This table holds calculated band gaps of 14 crystals of space group Cmcm that contain oxygen. Method: r2SCAN, program: VASP 6.6.1. Structures had been relaxed with PBEsol before these calculations. Mean atomic mass is fixed by the formula, so it is not a result of these calculations.

```
crystal   band gap (eV)  mean atomic mass (u)
NaClO4            6.308                 20.41
Al4O5             1.376                 20.88
TiPO4             0.000                 23.81
Ti3O5             0.000                 27.95
CaCuO2            0.000                 33.91
CdAgPO4           1.444                 45.04
SrCuO2            0.000                 45.79
LiTaO3            4.197                 47.18
MgHf2O5           5.518                 57.66
WO3               1.538                 57.96
BaCuO2            0.000                 58.22
SrHfO3            4.581                 62.82
BaSbClO2          3.386                 65.31
AgAuO2            0.000                 84.21
```

Among the 3 crystals that contain copper, the mean band gap is 0.000 eV. Among the others it is 2.577 eV. No clear trend links the band gap to the mean atomic mass in these crystals.